Here we present density, effective hole mass and volume per atom for 16 crystals that contain aluminium, all calculated with rev-vdW-DF2 in VASP 6.6.1.

| crystal | structure | density (g/cm³) | hole mass (mₑ) | volume per atom (Å³) |
|---|---|---|---|---|
| Al4Se3S | P3m1 | 3.226 | 0.5 | 24.252 |
| AlB4P2N3 | Cm | 2.312 | 0.5 | 12.510 |
| Al2TeSe | R3m | 3.837 | 0.3 | 28.187 |
| AlB7As8 | Pmm2 | 3.783 | 0.4 | 19.261 |
| AlSe | P6_3/mmc | 3.496 | 0.4 | 25.160 |
| AlGePS | P3m1 | 3.067 | 0.4 | 22.015 |
| Al2Ge4O11 | P-1 | 3.677 | 3.2 | 13.828 |
| Al2B3PN4 | Cm | 2.588 | 0.4 | 11.124 |
| AlPN2 | C2/m | 2.875 | 1.0 | 12.413 |
| AlSb | wurtzite | 4.137 | 0.2 | 29.850 |
| Al6Se5S | Cm | 3.318 | 0.4 | 24.555 |
| AlInAsCl | R3m | 3.614 | 0.8 | 28.970 |
| Al2TeSe | P3m1 | 3.842 | 0.3 | 28.149 |
| AlCl3 | C2/m | 2.504 | 1.5 | 22.101 |
| AlSnTe3 | P-31m | 5.419 | 0.5 | 32.390 |
| AlSe | P-6m2 | 3.507 | 0.4 | 25.080 |

- In this set, the density spans 2.312 g/cm³ (AlB4P2N3) to 5.419 g/cm³ (AlSnTe3).
- As a general tendency, the volume per atom is larger in crystals whose density is higher.
- Compare AlB7As8 and AlSe (P6_3/mmc): the density is higher for AlB7As8 (3.783 g/cm³ against 3.496 g/cm³), while the volume per atom of AlB7As8 is smaller (19.261 Å³ against 25.160 Å³).
- Likewise, Al2Ge4O11 combines a higher density than Al4Se3S (3.677 g/cm³ compared with 3.226 g/cm³) with a volume per atom that is smaller (13.828 Å³ compared with 24.252 Å³).
- We obtain the density as mean atomic mass over volume per atom, in u/Å³, and convert to g/cm³ with a factor of 1.6605.

These results do not tell us if every crystal listed can be made. Some exist only on paper.